# Computed maximum zone-centre phonon frequency without LO shift and lattice parameter a, crystals with the zinc-blende structure

For 13 crystals with the zinc-blende structure, the table shows maximum zone-centre phonon frequency without LO shift and lattice parameter a. These are results of SevenNet-0 calculations run in SevenNet.

| crystal | max. phonon at Γ, no LO shift (cm⁻¹) | a (Å) |
|---|---|---|
| InSb | 153.19 | 6.6350 |
| GaSb | 181.53 | 6.2175 |
| InP | 273.52 | 5.9572 |
| TiGe | 260.35 | 5.8328 |
| TaGe | 264.20 | 5.8024 |
| AlAs | 289.45 | 5.7284 |
| SiGe | 330.88 | 5.5965 |
| AlP | 381.18 | 5.5038 |
| ZrN | 278.37 | 4.9907 |
| TaN | 201.36 | 4.7622 |
| TiN | 415.36 | 4.6059 |
| GaN | 471.22 | 4.5457 |
| VN | 336.69 | 4.4396 |

Of the crystals listed, GaN has the highest maximum zone-centre phonon frequency without LO shift (471.22 cm⁻¹). The lowest belongs to InSb (153.19 cm⁻¹). A higher maximum zone-centre phonon frequency without LO shift tends to go with a smaller lattice parameter a, though not in every case. One exception: AlAs has a higher maximum zone-centre phonon frequency without LO shift than TaN, 289.45 cm⁻¹ against 201.36 cm⁻¹, but a larger lattice parameter a, 5.7284 Å against 4.7622 Å. A further exception is SiGe against ZrN. Its maximum zone-centre phonon frequency without LO shift is higher, 330.88 cm⁻¹ to 278.37 cm⁻¹, but its lattice parameter a, 5.5965 Å, is larger than the 4.9907 Å of ZrN. For SiGe and VN the maximum zone-centre phonon frequency without LO shift is nearly equal, 330.88 cm⁻¹ against 336.69 cm⁻¹, whilst the lattice parameter a is 5.5965 Å against 4.4396 Å.